Calculated maximum atomic spin moments for crystals that contain aluminium

The numbers below are calculated, not measured: maximum atomic spin moments for 11 crystals that contain aluminium, obtained with LDA in VASP. The crystal structures were relaxed beforehand with PBEsol, not with the method used for these values. The mean atomic mass isn't a calculated result. It follows directly from the chemical formula.

\begin{tabular}{lrrr}
\hline
crystal & structure & mean atomic mass (u) & max. spin moment of an atom (μB) \\
\hline
MnAl2Fe & P4/mmm & 41.2 & 2.01 \\
AlCo & Cm & 43.0 & 0.00 \\
MnAlCo2 & Heusler & 49.9 & 2.50 \\
Al3CoNiRh & Immm & 50.2 & 0.01 \\
Ti3AlCo4 & Im-3m & 50.8 & 0.27 \\
AlCo4Mo & F-43m & 59.8 & 0.00 \\
TiTaAl3Co6Ni & Pmm2 & 60.2 & 1.22 \\
Al6Co2NiPtRh2 & Imm2 & 61.6 & 0.36 \\
AlGaCo2Cu2Ru2 & P4mm & 68.0 & 0.90 \\
TaAl2Co3 & Cm & 68.6 & 0.00 \\
TaMn2Al & Heusler & 79.5 & 1.06 \\
\hline
\end{tabular}

The 3 crystals that contain manganese have a mean maximum atomic spin moment of 1.86 μB, and the rest have a mean of 0.34 μB. Sorting by maximum atomic spin moment doesn't put the mean atomic mass values in any recognisable order for this table. Keep in mind that calculations like these do not tell you whether all of these crystals can be made. Some of them exist only on paper.